Electron affinity, minimum direct gap and ionisation energy across films with (11-20) faces

For 15 films with (11-20) faces, the table gives electron affinity, minimum direct gap and ionisation energy. Everything in it was computed with SCAN in VASP. The structures themselves come from an earlier relaxation with r2SCAN, not with the method used here.

| crystal | crystal structure | film | electron affinity (eV) | minimum direct gap (eV) | ionisation energy (eV) |
|---|---|---|---|---|---|
| LaLuO3(11-20) | P3m1 | 5.6 Å | 1.2 | 3.3 | 4.165 |
| NaLaO2(11-20) | R-3m | 5.4 Å | 1.2 | 2.2 | 3.491 |
| Ge(11-20) | P6_3/mmc | 4.0 Å, H-capped | 2.6 | 3.3 | 5.556 |
| Al2O3(11-20) | R3m | 7.5 Å | 3.1 | 4.0 | 6.976 |
| NaBeAs(11-20) | P6_3/mmc | 5.7 Å | 3.1 | 1.7 | 4.659 |
| MgZnO2(11-20) | P3m1 | 9.8 Å | 3.4 | 2.5 | 5.915 |
| Si4GeSn(11-20) | P3m1 | 8.1 Å, H-capped | 3.4 | 1.4 | 4.835 |
| KSn2AsBr2(11-20) | P-6m2 | 8.3 Å | 3.5 | 0.8 | 4.272 |
| Al2GaSb3(11-20) | P3m1 | 4.3 Å | 3.7 | 1.6 | 5.221 |
| CdPb4Te4S(11-20) | R3m | 8.8 Å | 3.8 | 1.3 | 4.965 |
| Al3Ga2As5(11-20) | R3m | 8.0 Å | 4.1 | 1.8 | 5.444 |
| Al4Sb3As(11-20) | R3m | 10.7 Å | 4.4 | 1.2 | 5.139 |
| CdHgS2(11-20) | R3m | 6.2 Å | 4.4 | 1.5 | 5.953 |
| HgSe(11-20) | wurtzite | 8.9 Å | 4.7 | 1.0 | 5.625 |
| ZnCdO2(11-20) | R3m | 6.9 Å | 4.7 | 1.1 | 5.864 |

Of all the crystals listed, Al2O3(11-20) has the largest minimum direct gap and KSn2AsBr2(11-20) the smallest minimum direct gap: 4.0 eV and 0.8 eV, respectively. As a rule, a larger minimum direct gap goes along with a smaller electron affinity in this table, though it doesn't hold for every pair. CdHgS2(11-20) doesn't fit that tendency. Its minimum direct gap is larger than that of KSn2AsBr2(11-20) (1.5 eV against 0.8 eV), yet its electron affinity is larger (4.4 eV against 3.5 eV). For the 5 crystals that contain oxygen, the mean minimum direct gap is 2.6 eV. For all the others it is 1.6 eV.